### Band gap, electron affinity and ionisation energy across films with (11-20) faces

The numbers below are calculated, not measured: band gap, electron affinity and ionisation energy for 15 films with (11-20) faces, obtained with HSEsol in VASP. The crystal structures were relaxed beforehand with r2SCAN, not with the method used for these values.

<table>
<tr><th>crystal</th><th>crystal structure</th><th>film</th><th>band gap (eV)</th><th>electron affinity (eV)</th><th>ionisation energy (eV)</th></tr>
<tr><td>Ga2AsP(11-20)</td><td>R3m</td><td>5.9 Å</td><td>0.91</td><td>4.759</td><td>5.7</td></tr>
<tr><td>AlGa4P5(11-20)</td><td>R3m</td><td>5.8 Å</td><td>1.06</td><td>4.897</td><td>6.0</td></tr>
<tr><td>Al3As2P(11-20)</td><td>P3m1</td><td>9.9 Å</td><td>1.52</td><td>4.434</td><td>6.0</td></tr>
<tr><td>InAs(11-20)</td><td>wurtzite</td><td>8.6 Å</td><td>1.65</td><td>3.900</td><td>5.5</td></tr>
<tr><td>RbPb2AsBr2(11-20)</td><td>P-6m2</td><td>4.3 Å</td><td>1.86</td><td>2.916</td><td>4.8</td></tr>
<tr><td>CdO(11-20)</td><td>wurtzite</td><td>5.5 Å</td><td>2.00</td><td>4.644</td><td>6.6</td></tr>
<tr><td>Cd2HgTeS2(11-20)</td><td>P3m1</td><td>6.4 Å</td><td>2.06</td><td>4.100</td><td>6.2</td></tr>
<tr><td>Si5Sn(11-20)</td><td>P3m1</td><td>6.0 Å, H-capped</td><td>2.07</td><td>3.207</td><td>5.3</td></tr>
<tr><td>AlInAs2(11-20)</td><td>P3m1</td><td>8.3 Å</td><td>2.11</td><td>3.630</td><td>5.7</td></tr>
<tr><td>ZnSiN2(11-20)</td><td>P3m1</td><td>9.1 Å</td><td>2.30</td><td>3.592</td><td>5.9</td></tr>
<tr><td>ZnHgTeSe(11-20)</td><td>R3m</td><td>4.3 Å</td><td>2.38</td><td>3.621</td><td>6.0</td></tr>
<tr><td>Si3Sn(11-20)</td><td>P3m1</td><td>6.0 Å, H-capped</td><td>2.68</td><td>2.859</td><td>5.5</td></tr>
<tr><td>MgCdS2(11-20)</td><td>R3m</td><td>8.1 Å</td><td>3.38</td><td>3.602</td><td>7.0</td></tr>
<tr><td>AlBN2(11-20)</td><td>P3m1</td><td>7.1 Å</td><td>3.70</td><td>2.123</td><td>5.8</td></tr>
<tr><td>Y2ScAlO6(11-20)</td><td>P-6m2</td><td>7.1 Å</td><td>4.61</td><td>1.541</td><td>6.2</td></tr>
</table>

Looking down the columns, crystals with a larger band gap usually show a smaller electron affinity. AlInAs2(11-20) and RbPb2AsBr2(11-20) go against the trend. The band gap is larger for AlInAs2(11-20) (2.11 eV versus 1.86 eV), but the electron affinity of AlInAs2(11-20) (3.630 eV) is larger than that of RbPb2AsBr2(11-20) (2.916 eV).